## Data for crystals with the antifluorite structure that contain platinum: lattice parameter a and density

This table holds calculated lattice parameter a and density for 10 crystals with the antifluorite structure that contain platinum. I ran the calculations in VASP at the PBE level. The mean atomic mass in the table is not a calculated result. It follows from the formula.

```
crystal	a (Å)	mean atomic mass (u)	density (g/cm³)
Pt2Te	6.299	172.59	13.76
Ag2Pt	6.276	136.94	11.06
Pt2F	5.704	136.39	14.64
Al2Pt	5.944	83.01	7.88
Pt2C	5.431	134.06	16.68
In2Pt	6.477	141.57	10.38
Pd2Pt	6.064	135.97	12.15
Ga2Pt	6.011	111.51	10.23
K2Pt	7.676	91.09	4.01
Pt2Ir	6.035	194.13	17.60
```

The density ranges from 4.01 g/cm³ for K2Pt to 17.60 g/cm³ for Pt2Ir. The mean atomic mass tends to grow with the density, with some exceptions. I note Pt2C and In2Pt as one departure from the rule. The density of Pt2C (16.68 g/cm³) is higher than that of In2Pt (10.38 g/cm³), and still its mean atomic mass, 134.06 u, is lower than 141.57 u. The lower density of In2Pt comes from the larger volume per atom: 22.64 Å³ for In2Pt against 13.35 Å³ for Pt2C. This more than makes up for the heavier atoms of In2Pt. Down the group, each replacement raises the density: Al2Pt 7.88 g/cm³, Ga2Pt 10.23 g/cm³, In2Pt 10.38 g/cm³.